### Mean nearest-neighbour distance, bulk modulus, elastic constant C33 and lattice parameter c of crystals of the WC type

For 12 crystals of the WC type we now have mean nearest-neighbour distance, bulk modulus, elastic constant C33 and lattice parameter c, calculated at the r2SCAN level in VASP. They are all in the table.

```
crystal  mean nearest-neighbour distance (Å)  bulk modulus (GPa)  C33 (GPa)   c (Å)
VN                                      2.06               356.3      961.0  2.6410
MoN                                     2.18               369.5      754.8  2.8439
WN                                      2.19               415.8      759.4  2.8838
TaN                                     2.23               360.6      860.2  2.8890
NbN                                     2.25               332.4      809.9  2.8981
TaP                                     2.53               211.3      448.4  3.3146
TiSe                                    2.60               123.2      283.5  3.3845
HfSe                                    2.71               139.1      257.6  3.6011
ZrSe                                    2.75               126.0      250.0  3.6271
CdPd                                    2.81               115.2      224.7  4.4240
CdAu                                    2.90                84.7      176.2  4.5284
CdAg                                    2.94                82.4      147.4  4.7163
```

- There is a general tendency for a larger lattice parameter c to come with a lower bulk modulus.
- Not every pair follows it. For WN the lattice parameter c is 2.8838 Å and for VN it is 2.6410 Å, but the bulk modulus of WN (415.8 GPa) is higher than that of VN (356.3 GPa).
- The bulk modulus runs from 82.4 GPa for CdAg up to 415.8 GPa for WN.